GPAW 26.7.0 calculations with MS2 provided the effective hole mass and volume per atom of the 13 crystals that contain oxygen in the table. The mean atomic mass given in the table derives from the formula alone.

```
crystal           structure  hole mass (mₑ)  mean atomic mass (u)  volume per atom (Å³)
PbTiO3     cubic perovskite           0.412                 60.61                12.170
TiPbSO2              P4/mmm           0.138                 63.83                15.322
HfPbO3     cubic perovskite           0.458                 86.74                14.043
GeO2               P4_12_12           2.647                 34.88                14.656
InBO3                  R-3c           1.540                 34.73                10.495
HfO2               fluorite           0.704                 70.16                10.718
Y2ScAlO6              P-6m2           1.430                 34.57                12.652
LuBO3                  R-3c           1.290                 46.76                11.228
SiO2               P4_12_12           1.966                 20.03                14.348
YAlO3                  R-3c           0.951                 32.78                10.120
SiGe2SnO8               P-1           1.370                 35.00                 9.657
PbZrO3     cubic perovskite           0.453                 69.28                14.248
ScAgO2                 R-3m           0.645                 46.21                13.778
```

GeO2 has the largest effective hole mass in the table, 2.647 mₑ. The smallest value, 0.138 mₑ, belongs to TiPbSO2. Where the effective hole mass is larger, the mean atomic mass is mostly lower. HfPbO3 departs from this tendency: its effective hole mass is larger than that of TiPbSO2 (0.458 mₑ against 0.138 mₑ), yet its mean atomic mass is higher (86.74 u against 63.83 u).